Table of calculated minimum direct gap and effective hole mass: crystals that contain indium

The values in this table come from PBEsol calculations in VASP and cover the minimum direct gap and effective hole mass of 12 crystals that contain indium.

```
crystal       structure  minimum direct gap (eV)  hole mass (mₑ)
ZnIn2Se4          I-42m                      0.8           0.214
Ga2InP3              Cm                      1.1           0.234
Ga4InN5           I-4m2                      1.0           0.289
YAl2InN4          I-4m2                      1.1           0.357
MgIn2Se2S2           C2                      1.5           0.379
Sc4AlGaIn2N8         Cm                      1.0           0.484
Sc5AlInN7            Cm                      1.1           0.574
Na5InS4          P2_1/m                      2.0           0.638
YSc2InO6            R32                      2.2           0.703
LaScIn2O6           R32                      2.9           1.404
AlInAsN3           P2_1                      1.4           1.630
ScInCu2O4          P312                      1.3           2.610
```

The table shows a tendency for the effective hole mass to increase along with the minimum direct gap. The tendency does not hold between Na5InS4 and ScInCu2O4: the minimum direct gap is 2.0 eV for Na5InS4 and 1.3 eV for ScInCu2O4, but the effective hole mass is 0.638 mₑ for Na5InS4 and 2.610 mₑ for ScInCu2O4, so Na5InS4 has the smaller effective hole mass. A further exception is Ga2InP3. Compared with Sc4AlGaIn2N8, it shows a larger minimum direct gap (1.1 eV versus 1.0 eV) but an effective hole mass that is smaller (0.234 mₑ versus 0.484 mₑ). Among the 3 crystals that contain oxygen, the mean effective hole mass is 1.572 mₑ, against 0.533 mₑ for all other entries. Of all entries, ScInCu2O4 reaches the largest effective hole mass (2.610 mₑ), while ZnIn2Se4 shows the smallest (0.214 mₑ).